## Table of volume per atom, formation energy and density for crystals of space group I-42d that contain nitrogen

Calculated values only: volume per atom, formation energy and density of 19 crystals of space group I-42d that contain nitrogen, obtained with UPET 0.3.1 at the PET-MAD-S 1.6 level. No calculation lies behind the mean atomic mass. It is fixed by the composition in the formula.

| crystal | volume per atom (Å³) | formation energy (eV/atom) | mean atomic mass (u) | density (g/cm³) |
|---|---|---|---|---|
| Hf2GeN4 | 12.6 | -1.2627 | 69 | 9.2 |
| CuBiN2 | 14.5 | 0.8278 | 75 | 8.6 |
| SiPb2N4 | 14.1 | 0.2942 | 71 | 8.4 |
| CuSbN2 | 13.2 | 0.4959 | 53 | 6.7 |
| GeSnN2 | 14.4 | 0.3116 | 55 | 6.3 |
| CuAsN2 | 11.0 | 0.3664 | 42 | 6.3 |
| Ge2SnN4 | 12.4 | -0.0035 | 46 | 6.1 |
| TiSn2N4 | 14.3 | -0.3775 | 49 | 5.6 |
| InAlN2 | 12.7 | -0.8529 | 42 | 5.5 |
| CuPN2 | 9.5 | -0.2919 | 31 | 5.3 |
| Ge2SiN4 | 10.6 | -0.4944 | 33 | 5.1 |
| NaSbN2 | 15.6 | 0.0552 | 43 | 4.6 |
| ZrSi2N4 | 10.5 | -1.3407 | 29 | 4.6 |
| CaGeN2 | 13.2 | -0.8238 | 35 | 4.4 |
| Si2GeN4 | 10.1 | -0.8595 | 26 | 4.4 |
| SiC2N4 | 6.9 | 0.1875 | 15 | 3.7 |
| TiSi2N4 | 10.5 | -1.2803 | 23 | 3.6 |
| NaPN2 | 10.7 | -0.8366 | 20 | 3.2 |
| LiPN2 | 9.3 | -0.9889 | 16 | 3.0 |

Of all entries, Hf2GeN4 has the highest density (9.2 g/cm³) and LiPN2 the lowest (3.0 g/cm³). In general, mean atomic mass and density go up together here, with a few departures.

Compare TiSn2N4 with CuAsN2. The mean atomic mass of TiSn2N4 is 49 u, that of CuAsN2 42 u, and yet the density of TiSn2N4 (5.6 g/cm³) is lower than that of CuAsN2 (6.3 g/cm³). TiSn2N4 is less dense than CuAsN2 although its atoms are heavier. They take up more room: 14.3 Å³ per atom against 11.0 Å³. Since density is mean atomic mass over volume per atom, that accounts for it. Averaged over the 3 crystals that contain phosphorus, the density is 3.8 g/cm³, against 5.8 g/cm³ for the rest.